# Computed values of lattice parameter b, maximum atomic spin moment and lattice parameter c for crystals of space group Cmm2

The following values of lattice parameter b, maximum atomic spin moment and lattice parameter c were computed for 8 crystals of space group Cmm2. All calculations were performed with PBE in the unnamed code.

| crystal | b (Å) | max. spin moment of an atom (μB) | c (Å) |
|---|---|---|---|
| HfTi2VO8 | 6.661 | 0.7 | 6.0699 |
| HfTi2WO8 | 6.772 | 0.4 | 6.1118 |
| HfTi2MoO8 | 6.728 | 0.9 | 6.1336 |
| VIr2RuO8 | 6.417 | 0.6 | 6.2006 |
| TaIr2RuO8 | 6.624 | 0.5 | 6.2467 |
| ZrFe3Mo3Si6 | 9.038 | 2.0 | 8.1282 |
| ZrFe3Mo3Ge6 | 9.209 | 2.2 | 8.4123 |
| ZrFe3Mo3Sn6 | 9.614 | 2.5 | 9.1980 |

The largest maximum atomic spin moment in the table is found for ZrFe3Mo3Sn6, at 2.5 μB, and the smallest maximum atomic spin moment for HfTi2WO8, at 0.4 μB. As a rule, though not without exceptions, the lattice parameter b is larger for those crystals whose maximum atomic spin moment is larger. If HfTi2VO8 is compared with HfTi2WO8, the tendency is seen to be reversed. The maximum atomic spin moment of HfTi2VO8 (0.7 μB) is larger than that of HfTi2WO8 (0.4 μB), whereas its lattice parameter b (6.661 Å) is smaller than that of HfTi2WO8 (6.772 Å).